## Calculated density of states near the Fermi level, change in volume per atom and distance to the site's neighbours for point defects in crystals that contain vanadium

Each row holds one of 8 point defects in crystals that contain vanadium, with its density of states near the Fermi level, change in volume per atom and distance to the site's neighbours as calculated by r2SCAN in the unnamed code.

```
crystal,crystal structure,defect,DOS within 0.4 eV of the Fermi level (states/eV per atom),change in volume (%),mean distance to neighbours (Å)
V3Ir,Pm-3n,"Co-doped, cell of 32 atoms",0.764,-1.0,2.6193
TaV2,cubic Laves,"W-doped, cell of 24 atoms",1.286,-0.8,2.9561
ZrVN2,P-3m1,"Nb-doped, −4.5% biaxial strain in the (0001) plane, cell of 36 atoms",0.501,-0.3,2.2712
V3Ge,Pm-3n,4.17% Mo,1.149,0.6,2.7716
TiVGe4,F222,"Nb-doped, cell of 36 atoms",0.418,1.0,2.7886
V,bcc,6.25% Ti,1.621,1.6,2.6446
TiVSi4,Amm2,"Zr-doped, cell of 36 atoms",0.434,1.8,2.7076
V3Pt,Pm-3n,4.17% Hf,1.119,1.8,2.8518
```

The density of states near the Fermi level and the distance to the site's neighbours show no clear relation in this table. V with 6.25% Ti has the highest density of states near the Fermi level in the table, at 1.621 states/eV per atom, and Nb-doped TiVGe4 has the lowest, at 0.418 states/eV per atom.